Calculated density of states near the Fermi level and Fermi velocity for crystals that contain aluminium

I used FLEUR with PBEsol to calculate the density of states near the Fermi level and Fermi velocity of the 17 crystals that contain aluminium in this table. The mean atomic mass in the table is not a calculated result. It follows from the formula.

\begin{tabular}{lrrr}
\hline
crystal & DOS within 0.2 eV of the Fermi level (states/eV per atom) & mean Fermi velocity (×10⁵ m/s) & mean atomic mass (u) \\
\hline
TiAl (WC type) & 1.2 & 2.95 & 37.4 \\
Al2Mo (antifluorite) & 1.2 & 3.59 & 50.0 \\
TiTaAlRu (P4mm) & 1.1 & 2.52 & 89.2 \\
AlCo (R-3m) & 0.9 & 3.34 & 43.0 \\
AlNiCuRh (Pmm2) & 0.9 & 2.73 & 63.0 \\
AlMo3 (Fm-3m) & 0.8 & 4.50 & 78.7 \\
HfAlNi2 (Heusler) & 0.7 & 3.93 & 80.7 \\
AlCoCu2 (R3m) & 0.7 & 3.16 & 53.3 \\
TaAlNi2 (Heusler) & 0.6 & 3.51 & 81.3 \\
AlSb (I4\_1/amd) & 0.5 & 10.69 & 74.4 \\
AlInAs2 (P4/mmm) & 0.5 & 6.75 & 72.9 \\
AlPb (C2/m) & 0.4 & 11.18 & 117.1 \\
Al3In (Cmmm) & 0.4 & 11.46 & 48.9 \\
Al2Pt (antifluorite) & 0.4 & 9.99 & 83.0 \\
AlCuPt2 (I-4m2) & 0.4 & 6.56 & 120.2 \\
Al2CoIr (P4/mmm) & 0.3 & 3.69 & 76.3 \\
AlAs (NiAs type) & 0.2 & 6.48 & 51.0 \\
\hline
\end{tabular}

Sorting by Fermi velocity roughly reverses the order by density of states near the Fermi level, since higher Fermi velocities tend to come with lower densities of states near the Fermi level. An exception is AlSb: its Fermi velocity is higher than that of Al2CoIr (10.69 ×10⁵ m/s against 3.69 ×10⁵ m/s), yet its density of states near the Fermi level is higher (0.5 states/eV per atom against 0.3 states/eV per atom). Mean Fermi velocity: 3.39 ×10⁵ m/s for the 3 crystals that contain nickel, 6.20 ×10⁵ m/s for the others. Al3In has the highest Fermi velocity in the table, 11.46 ×10⁵ m/s, and TiTaAlRu has the lowest Fermi velocity, 2.52 ×10⁵ m/s.